### Band gap and volume per atom of crystals of space group C2

This covers 11 crystals of space group C2. For each one the table gives band gap and volume per atom, calculated with PBE in SIESTA 5.4.2.

```
crystal        band gap (eV)  volume per atom (Å³)
Al2GaIn2Sb5            0.213                  32.8
SiSn3S8                1.406                  27.8
Al2GaIn2As5            0.504                  26.2
ZnCu4HgSi2Se8          0.312                  23.3
Al2GaIn2P5             1.687                  23.2
Sc4Se2SO3              0.829                  17.0
Sc4SeS2O3              1.086                  16.6
CaZn2O3                1.839                  13.9
LuYSi2O7               4.729                  13.1
Al2GaIn2N5             1.406                  12.9
Ta2ZnO6                3.979                  12.8
```

The largest volume per atom in the table belongs to Al2GaIn2Sb5 (32.8 Å³). The smallest belongs to Ta2ZnO6 (12.8 Å³). Band gap and volume per atom tend to go opposite ways. Where the band gap is larger, the volume per atom is usually smaller. Sc4Se2SO3 and SiSn3S8 are a counterexample. With 1.406 eV against 0.829 eV, SiSn3S8 has the larger band gap. But its volume per atom is larger: 27.8 Å³, against 17.0 Å³ for Sc4Se2SO3. Likewise for Al2GaIn2P5 and Sc4SeS2O3. For Al2GaIn2P5 the band gap is 1.687 eV, for Sc4SeS2O3 it is 1.086 eV. So Al2GaIn2P5 has the larger band gap. But the volume per atom of Al2GaIn2P5 (23.2 Å³) is larger than that of Sc4SeS2O3 (16.6 Å³). I split the table. The 5 crystals that contain oxygen average 14.7 Å³ in volume per atom. The remaining ones average 24.4 Å³. PBE tends to give slightly larger volumes than measured, so slightly lower densities.